**Results for crystals that contain oxygen: minimum direct gaps**

Runs with HSE06@PBE in GPAW give the minimum direct gaps of 12 crystals that contain oxygen shown below. Structure relaxation precedes these calculations and uses PBE. The atomic mass column needs no calculation. Each value derives from the formula.

| crystal | mean atomic mass (u) | minimum direct gap (eV) |
|---|---|---|
| Ba4Sb2O (I4/mmm) | 115.55 | 1.21 |
| SrPb2TeO6 (Fm-3m) | 72.56 | 3.54 |
| AuSn2SbO6 (Pmm2) | 65.21 | 2.15 |
| Rb2Sn2O3 (R-3m) | 65.19 | 1.89 |
| YTaO4 (P2/c) | 55.64 | 6.31 |
| La2TaAlO7 (Cmmm) | 54.34 | 2.09 |
| MgZn2Sn3O6 (P3m1) | 50.60 | 2.37 |
| HfWH2O6 (R-3) | 46.03 | 4.23 |
| ZrAlIn2BO6 (R3m) | 41.33 | 3.25 |
| Ba3Mg2CdB3O9F3 (R3) | 38.40 | 5.29 |
| Mg2SiSnO6 (R3) | 29.14 | 5.14 |
| LiSiBO4 (I-4) | 15.69 | 8.78 |

The minimum direct gap ranges from 1.21 eV for Ba4Sb2O to 8.78 eV for LiSiBO4. Across the table, mean atomic masses and minimum direct gaps mostly move in opposite directions.

Not every pair follows the rule. The mean atomic mass of SrPb2TeO6 is higher than that of La2TaAlO7, 72.56 u against 54.34 u, yet its minimum direct gap, 3.54 eV, is larger than that of La2TaAlO7, 2.09 eV. YTaO4 and ZrAlIn2BO6 likewise go against the tendency. The mean atomic mass of YTaO4 is higher (55.64 u against 41.33 u), while its minimum direct gap is larger (6.31 eV against 3.25 eV for ZrAlIn2BO6). The 3 crystals that contain boron have a mean minimum direct gap of 5.77 eV, the rest 3.21 eV.

Not every crystal here is known to be makeable. Calculations of this kind cannot settle that, and some of the structures exist only on paper.